Here we look at 11 crystals of space group R32. Their lattice parameter a and formation energy were calculated in the unnamed code with r2SCAN+D3(BJ)-ATM, and the table below shows the results.

| crystal | a (Å) | formation energy (eV/atom) |
|---|---|---|
| GaInSe3 | 6.707 | -0.560 |
| GaInS3 | 6.368 | -0.754 |
| LaLuGa2O6 | 5.449 | -2.945 |
| GaIn3O6 | 5.377 | -1.878 |
| LaAl2BiO6 | 5.353 | -2.972 |
| BaZrAl2O6 | 5.334 | -3.196 |
| BaHfAl2O6 | 5.328 | -3.181 |
| LaLuAl2O6 | 5.292 | -3.603 |
| BaTiAl2O6 | 5.274 | -2.976 |
| GaInO3 | 5.260 | -1.939 |
| LaScAl2O6 | 5.243 | -3.533 |

- Of all the crystals here, GaInSe3 has the largest lattice parameter a (6.707 Å), while LaScAl2O6 has the smallest (5.243 Å).
- Crystals with a higher formation energy tend to have a larger lattice parameter a as well.
- Contrary to this tendency, GaInO3 has a higher formation energy than BaZrAl2O6 (-1.939 eV/atom against -3.196 eV/atom), while its lattice parameter a is smaller (5.260 Å against 5.334 Å).
- If we follow one element down its group of the periodic table, keeping the rest fixed, the lattice parameter a rises at each step: GaInO3 5.260 Å, GaInS3 6.368 Å, GaInSe3 6.707 Å.
- If we split the table into the 4 crystals that contain indium and the remaining ones, the mean lattice parameter a is 5.928 Å for the first group and 5.325 Å for the second.